### Crystals that contain tin and their electronic permittivity, elastic constant C12 and elastic constant C33

This table holds calculated values for 18 crystals that contain tin. It gives their electronic permittivity, elastic constant C12 and elastic constant C33. PBEsol in VASP was used.

```json
[
  {"crystal": "Si5SnC6", "structure": "P31m", "electronic relative permittivity": 7.68, "C12 (GPa)": 107, "C33 (GPa)": 498},
  {"crystal": "TiSnPb2O6", "structure": "P4/mmm", "electronic relative permittivity": 7.22, "C12 (GPa)": 120, "C33 (GPa)": 294},
  {"crystal": "SnSiO4", "structure": "I4_1/a", "electronic relative permittivity": 4.47, "C12 (GPa)": 184, "C33 (GPa)": 220},
  {"crystal": "MgZnSn2O6", "structure": "R3", "electronic relative permittivity": 4.31, "C12 (GPa)": 136, "C33 (GPa)": 220},
  {"crystal": "RbLaSn2O6", "structure": "P4/mmm", "electronic relative permittivity": 4.79, "C12 (GPa)": 82, "C33 (GPa)": 302},
  {"crystal": "MgCdGeSnO6", "structure": "R3", "electronic relative permittivity": 4.64, "C12 (GPa)": 136, "C33 (GPa)": 263},
  {"crystal": "LiSnBO4", "structure": "I-4", "electronic relative permittivity": 3.44, "C12 (GPa)": 48, "C33 (GPa)": 102},
  {"crystal": "HfSnO4", "structure": "P-42_1m", "electronic relative permittivity": 4.59, "C12 (GPa)": 180, "C33 (GPa)": 411},
  {"crystal": "Ba2SnS3", "structure": "P-3m1", "electronic relative permittivity": 7.10, "C12 (GPa)": 29, "C33 (GPa)": 73},
  {"crystal": "NaSn2BiO6", "structure": "R3", "electronic relative permittivity": 5.11, "C12 (GPa)": 108, "C33 (GPa)": 176},
  {"crystal": "La2SnPbO6", "structure": "R-3", "electronic relative permittivity": 5.20, "C12 (GPa)": 105, "C33 (GPa)": 116},
  {"crystal": "HfSiGeSnO8", "structure": "I-4m2", "electronic relative permittivity": 4.21, "C12 (GPa)": 75, "C33 (GPa)": 439},
  {"crystal": "Mg2SiSnN4", "structure": "I-4", "electronic relative permittivity": 5.22, "C12 (GPa)": 103, "C33 (GPa)": 185},
  {"crystal": "Li8SnO6", "structure": "P6_3cm", "electronic relative permittivity": 3.25, "C12 (GPa)": 55, "C33 (GPa)": 127},
  {"crystal": "NaTiSnBiO6", "structure": "R3", "electronic relative permittivity": 6.05, "C12 (GPa)": 131, "C33 (GPa)": 196},
  {"crystal": "Ba2TiSnO6", "structure": "P4mm", "electronic relative permittivity": 5.13, "C12 (GPa)": 89, "C33 (GPa)": 203},
  {"crystal": "CaSnO3", "structure": "R-3", "electronic relative permittivity": 3.89, "C12 (GPa)": 123, "C33 (GPa)": 173},
  {"crystal": "ZnSnBi2O6", "structure": "R3", "electronic relative permittivity": 6.09, "C12 (GPa)": 126, "C33 (GPa)": 127}
]
```

In this table, the elastic constant C33 does not follow the electronic permittivity in any clear way. Split the table into the 15 crystals that contain oxygen and the rest. The mean electronic permittivity is 4.83 for the first group and 6.67 for the second.